# Comparison of crystals of space group Pmmn by formation energy, volume per atom and density

The table lists the formation energy, volume per atom and density of 10 crystals of space group Pmmn, calculated with PBEsol in VASP. The column of mean atomic mass is fixed by the composition and does not depend on the calculations.

```
crystal	formation energy (eV/atom)	volume per atom (Å³)	density (g/cm³)	mean atomic mass (u)
PdIr	0.0620	14.3	17.40	149.3
TiTa	0.1128	17.3	10.99	114.4
Cu2SnBi	0.1629	20.5	9.21	113.7
Ag3Sn	-0.0521	18.2	10.11	110.6
HfTaSi2	-0.4286	16.3	10.60	103.9
Cu3Sb	0.0599	14.4	9.02	78.1
TiNb	0.1024	17.2	6.80	70.4
ZrHfS4	-1.3833	19.8	5.55	66.3
VNi3	-0.2654	10.8	8.75	56.8
TiV	0.1531	14.7	5.58	49.4
```

Ordered by mean atomic mass, the crystals fall roughly into the same order of density. The trend does not hold for Cu2SnBi relative to HfTaSi2. The mean atomic mass is higher for Cu2SnBi (113.7 u) than for HfTaSi2 (103.9 u), while the density is lower for Cu2SnBi (9.21 g/cm³) than for HfTaSi2 (10.60 g/cm³). Cu2SnBi is less dense than HfTaSi2 despite its heavier atoms, because those atoms take up more room, with a volume per atom of 20.5 Å³ against 16.3 Å³. Since density is mean atomic mass divided by volume per atom, this accounts for the difference. At the top of the density scale stands PdIr with 17.40 g/cm³, at the bottom ZrHfS4 with 5.55 g/cm³. The density increases steadily down the group in TiV 5.58 g/cm³, TiNb 6.80 g/cm³, TiTa 10.99 g/cm³.